### Comparing lattice parameter b, maximum zone-centre phonon frequency without LO shift and mean nearest-neighbour distance among crystals of space group Cmce

We begin with a table of 6 crystals of space group Cmce. It shows the lattice parameter b, maximum zone-centre phonon frequency without LO shift and mean nearest-neighbour distance of each crystal, calculated in the unnamed code with PBEsol.

```
crystal   b (Å)  max. phonon at Γ, no LO shift (cm⁻¹)  mean nearest-neighbour distance (Å)
BeInN    5.8709                                1038.3                                1.879
KBeN     5.7535                                 892.0                                2.043
LaSO     5.8692                                 501.8                                2.282
Ga       7.5791                                 235.7                                2.480
In       8.6931                                 158.7                                2.839
LaBi2    6.4543                                 130.0                                3.194
```

Sorted by mean nearest-neighbour distance, the crystals appear in exactly the reverse of the order they take when sorted by maximum zone-centre phonon frequency without LO shift. The maximum zone-centre phonon frequency without LO shift ranges from 130.0 cm⁻¹ for LaBi2 to 1038.3 cm⁻¹ for BeInN.